For 13 films with (110) faces that contain tungsten, density of states near the Fermi level and mean nearest-neighbour distance were computed using PBEsol in GPAW, and the results are collected below.

\begin{tabular}{lrrrr}
\hline
crystal & crystal structure & film & DOS within 0.2 eV of the Fermi level (states/eV per atom) & mean nearest-neighbour distance (Å) \\
\hline
NiW2(110) & I4/mmm & 9.0 Å & 1.71 & 2.5775 \\
Cs2WCl6(110) & – & 7 Å, Cl at the surface & 1.48 & 2.6085 \\
HfW(110) & CsCl type & 7.0 Å & 1.35 & 2.7959 \\
V2W3(110) & C2/m & 4.1 Å & 1.15 & 2.3855 \\
CoNiW2(110) & Pmmm & 6.4 Å & 1.11 & 2.5509 \\
TaW(110) & Cmme & 9.2 Å & 0.99 & 2.6442 \\
NiW(110) & P4/mmm & 7.5 Å & 0.93 & 2.5184 \\
WMo(110) & – & 9 Å, Mo at the surface & 0.91 & 2.6500 \\
WMo2(110) & I4/mmm & 8.9 Å & 0.84 & 2.6462 \\
InW(110) & – & 9 Å, In at the surface & 0.82 & 2.7055 \\
W3Mo2(110) & C2/m & 8.4 Å & 0.75 & 2.5856 \\
WGe2(110) & I4/mmm & 9.4 Å & 0.64 & 2.5796 \\
WMoGe4(110) & Cmme & 6.1 Å & 0.42 & 2.5054 \\
\hline
\end{tabular}

Plotted against each other, density of states near the Fermi level and mean nearest-neighbour distance show no clear pattern for these crystals. Of all entries, HfW(110) has the largest mean nearest-neighbour distance (2.7959 Å) and V2W3(110) the smallest (2.3855 Å).